## A computational survey of band gaps in crystals of space group Fm-3m

For 9 crystals of space group Fm-3m, the band gaps were determined by calculation. The method was r2SCAN+D3(BJ) and the code was VASP. The geometries used here were obtained from earlier relaxations with r2SCAN. The mean atomic mass is not a calculated quantity but follows directly from the chemical formula.

| crystal | band gap (eV) | mean atomic mass (u) |
|---|---|---|
| K2SnI6 | 0.28 | 106 |
| Cs2SnBr6 | 1.82 | 96 |
| Ag2SnBr6 | 1.13 | 90 |
| Rb2SnBr6 | 1.68 | 85 |
| K2SnBr6 | 1.61 | 75 |
| Cs2InAgCl6 | 1.57 | 70 |
| Cs2InAgF6 | 2.63 | 60 |
| AlCu3 | 0.00 | 54 |
| Na3Sb | 1.20 | 48 |

Cs2InAgF6 shows the largest band gap of the set (2.63 eV). At the other end lies AlCu3, with 0.00 eV. No clear relationship between the mean atomic mass and the band gap emerges from this table. The series K2SnBr6 1.61 eV, Rb2SnBr6 1.68 eV, Cs2SnBr6 1.82 eV differs only in one element, taken from successive rows of the same group, and shows a steady increase in the band gap. Averaged over the 3 crystals that contain caesium, the band gap is 2.01 eV. For the other crystals the mean is 0.98 eV.